Here 10 crystals with the rock-salt structure are listed with lattice parameter a, shear modulus and density. These values were calculated in UPET with PET-OMat-S.

\begin{tabular}{lrrr}
\hline
crystal & a (Å) & shear modulus (GPa) & density (g/cm³) \\
\hline
SiC & 4.06 & 244 & 3.98 \\
BeSe & 4.92 & 49 & 4.90 \\
CeS & 5.69 & 41 & 6.19 \\
SnAs & 5.80 & 39 & 6.60 \\
BaO & 5.61 & 37 & 5.77 \\
InP & 5.54 & 35 & 5.70 \\
SnSb & 6.18 & 25 & 6.77 \\
YTe & 6.17 & 16 & 6.13 \\
SnBi & 6.35 & 15 & 8.48 \\
NaCl & 5.69 & 15 & 2.10 \\
\hline
\end{tabular}

The series SnAs 39 GPa, SnSb 25 GPa, SnBi 15 GPa differs in one element only, taken from one group. Each step down lowers the shear modulus. Where the shear modulus is higher, the lattice parameter a is usually smaller. The tendency fails for CeS and InP. The shear modulus is 41 GPa for CeS and 35 GPa for InP. The lattice parameter a is 5.69 Å for CeS and 5.54 Å for InP, so that of CeS is larger.